We calculated the elastic constant C12, transverse speed of sound, band gap and Young's modulus of 14 crystals that contain cadmium with PBEsol, using the unnamed plane-wave code, and collected the results in this table.

```
crystal               C12 (GPa)  transverse speed of sound (km/s)  band gap (eV)  Young's modulus (GPa)
K4CdAs2 (R-3m)              9.2                              1.72          0.647                     20
GaInCdTe4 (I-4)            23.1                              1.67          0.930                     41
Cd5HgTe4Se2 (P3m1)         37.0                              1.48          0.000                     37
CdPb3Te2Se2 (R3m)          38.6                              1.59          0.472                     55
CdSe (wurtzite)            44.4                              1.63          0.539                     41
ZnCd3Se4 (P-43m)           47.9                              1.79          0.622                     49
Cd2PCl (R3m)               48.3                              1.44          0.000                     25
Cd2Ge (antifluorite)       50.3                              1.23          0.000                     31
Cd3SeS2 (P-3m1)            56.4                              2.33          0.000                     92
Cd2SiGeP4 (I-4)            58.4                              2.98          1.245                     99
CdAg2SiS4 (I-42m)          61.9                              1.98          0.937                     50
Ti3CdC (Pm-3m)             68.7                              4.25          0.000                    266
ZnCdSn2O4 (P4/mmm)         96.1                              2.20          0.000                     97
ZnGaIn3CdO8 (R3m)         119.0                              2.82          1.185                    143
```

Crystals with a higher transverse speed of sound tend to have a higher Young's modulus as well. K4CdAs2 doesn't follow this tendency: its transverse speed of sound is higher than that of Cd5HgTe4Se2 (1.72 km/s against 1.48 km/s), yet its Young's modulus is lower (20 GPa against 37 GPa). Ti3CdC comes out on top for Young's modulus with 266 GPa, while K4CdAs2 sits at the bottom with 20 GPa.